## The substitution energy, change in volume per atom and density of states near the Fermi level of point defects in crystals that contain ruthenium

We calculate the substitution energy, change in volume per atom and density of states near the Fermi level of 7 point defects in crystals that contain ruthenium with r2SCAN, using the unnamed plane-wave code, and collect the values in the table below.

```
crystal,crystal structure,defect,substitution energy (eV),change in volume (%),DOS within 0.4 eV of the Fermi level (states/eV per atom)
AlRu,CsCl type,"Cd-doped, cell of 32 atoms",0.967,1.465,0.642
Ba2TiRuO6,P4/mmm,"Cs-doped, cell of 30 atoms",4.753,0.564,0.171
IrRu,Cm,"Mo-doped, cell of 30 atoms",-1.039,0.367,0.872
RuB2,Pmmn,"C-doped, cell of 24 atoms",1.972,-0.213,0.253
SrCaRu2O6,Amm2,"H-doped, cell of 30 atoms",2.972,-0.441,0.649
Ru,hcp,"Be-doped, cell of 36 atoms",0.557,-0.581,0.806
RuO2,P4_2/mnm,"H-doped, cell of 24 atoms",2.629,-0.832,0.592
```

Crystals with a higher density of states near the Fermi level tend to have a lower substitution energy, though the relation is not strict. The tendency does not hold for H-doped SrCaRu2O6 and C-doped RuB2. With 0.649 states/eV per atom against 0.253 states/eV per atom, H-doped SrCaRu2O6 has the higher density of states near the Fermi level, yet its substitution energy is higher: 2.972 eV against 1.972 eV. The density of states near the Fermi level ranges from 0.171 states/eV per atom for Cs-doped Ba2TiRuO6 to 0.872 states/eV per atom for Mo-doped IrRu. The defects are neutral, and their energies refer to atoms exchanged with the pure elements.